Crystals that contain magnesium compared by density and volume per atom

For 11 crystals that contain magnesium, the density and volume per atom below were computed with LDA using VASP 6.6.1. No calculation is needed for the mean atomic mass: the formula gives it.

```
crystal     structure  density (g/cm³)  mean atomic mass (u)  volume per atom (Å³)
Mg3Hf      Cu3Au type              5.1                 62.85                 20.36
MgI2        CdI2 type              4.8                 92.70                 32.06
Y3Mg            P-6m2              4.3                 72.76                 28.07
MgO2             Pa-3              3.5                 18.77                  8.99
Mg2C     antifluorite              2.6                 20.21                 12.73
SrMg3          I4/mmm              2.6                 40.13                 26.11
CsMg3            Pmm2              2.5                 51.46                 33.62
CaMg            P-3m1              1.8                 32.19                 29.90
SrMg      zinc blende              1.7                 55.96                 55.14
LiMg        CsCl type              1.4                 15.62                 18.73
LiMg             Cmmm              1.3                 15.62                 19.59
```

The mean atomic mass mostly rises with the volume per atom: a larger volume per atom tends to come with a higher mean atomic mass. Compare CsMg3 and Y3Mg: the volume per atom is 33.62 Å³ against 28.07 Å³, so larger for CsMg3, but the mean atomic mass of CsMg3, 51.46 u, is lower than the 72.76 u of Y3Mg.

A further exception concerns CaMg and Mg3Hf. Although the volume per atom of CaMg is larger (29.90 Å³ against 20.36 Å³), its mean atomic mass is lower (32.19 u against 62.85 u). The largest volume per atom belongs to SrMg (55.14 Å³), the smallest to MgO2 (8.99 Å³).